Calculated formation energy, bulk modulus, density and minimum optical phonon frequency for crystals that contain tin

Each row is one of 10 crystals that contain tin. The columns give formation energy, bulk modulus, density and minimum optical phonon frequency. Every value was calculated with PBE, using the unnamed plane-wave code.

```
crystal,structure,formation energy (eV/atom),bulk modulus (GPa),density (g/cm³),min. optical phonon at Γ (cm⁻¹)
CuAuSn2,P-3m1,-0.1181,76,9.6,76.13
CoAuSn8,C222,-0.0618,55,8.2,42.00
NiAuSn8,C222,-0.0877,54,8.0,39.09
MgCdSn2O6,R3,-1.7234,131,6.2,109.58
Sn4Te2SeS,P2/m,-0.3409,45,5.9,-62.66
GeSn,wurtzite,0.0431,46,5.3,37.79
MgSnN2,P3m1,-0.2103,113,4.9,128.54
Si2Ge3Sn,I-4m2,0.0737,63,4.5,59.77
Si2Ge2Sn,R3m,0.1017,61,4.3,43.08
Ge3Sn3P8,R3,0.1946,44,4.2,38.97
```

No crystal here exceeds MgCdSn2O6 in bulk modulus, at 131 GPa. None falls below Ge3Sn3P8, at 44 GPa. The bulk modulus and the minimum optical phonon frequency tend to rise together. Crystals with a higher bulk modulus mostly have a higher minimum optical phonon frequency. Compare MgCdSn2O6 with MgSnN2. The bulk modulus of MgCdSn2O6 is higher, at 131 GPa against 113 GPa. The minimum optical phonon frequency of MgCdSn2O6 is lower, at 109.58 cm⁻¹ against 128.54 cm⁻¹. This breaks the trend.

PBE usually gives volumes slightly larger than measured. Densities therefore come out slightly too low. In the table below, a negative frequency denotes an imaginary one. A structure with an imaginary frequency is not stable in this form.